Calculations with optB88-vdW in SIESTA gave the longitudinal speed of sound, mean nearest-neighbour distance, elastic constant C12 and band gap listed here for 12 crystals that contain sulfur.

| crystal | structure | longitudinal speed of sound (km/s) | mean nearest-neighbour distance (Å) | C12 (GPa) | band gap (eV) |
|---|---|---|---|---|---|
| HfSO | P2_13 | 5.29 | 2.25 | 108.9 | 2.762 |
| CdS | zinc blende | 4.14 | 2.57 | 51.8 | 1.071 |
| CdS | wurtzite | 4.13 | 2.57 | 50.3 | 1.135 |
| CdHgS2 | P3m1 | 3.51 | 2.59 | 48.8 | 0.264 |
| Zn4Se3S | Pm-3m | 4.75 | 2.67 | 45.5 | 0.000 |
| Mg4Se3S | Pm-3m | 5.78 | 2.73 | 32.1 | 2.064 |
| ScS | rock salt | 7.09 | 2.61 | 29.7 | 0.000 |
| Mg3Se2S | I-4m2 | 5.12 | 2.54 | 28.0 | 2.832 |
| LaS | rock salt | 4.98 | 2.95 | 23.4 | 0.000 |
| YS | rock salt | 5.75 | 2.77 | 22.7 | 0.000 |
| Sn4Se3S | Pm-3m | 4.07 | 3.04 | 14.2 | 0.000 |
| Pb4Se3S | Pm-3m | 3.40 | 3.10 | 13.2 | 0.507 |

Crystals with a larger mean nearest-neighbour distance mostly had a lower elastic constant C12. A counterexample was CdHgS2 compared with Mg3Se2S. Its mean nearest-neighbour distance of 2.59 Å exceeded the 2.54 Å of Mg3Se2S, but its elastic constant C12 of 48.8 GPa was higher than the 28.0 GPa of Mg3Se2S.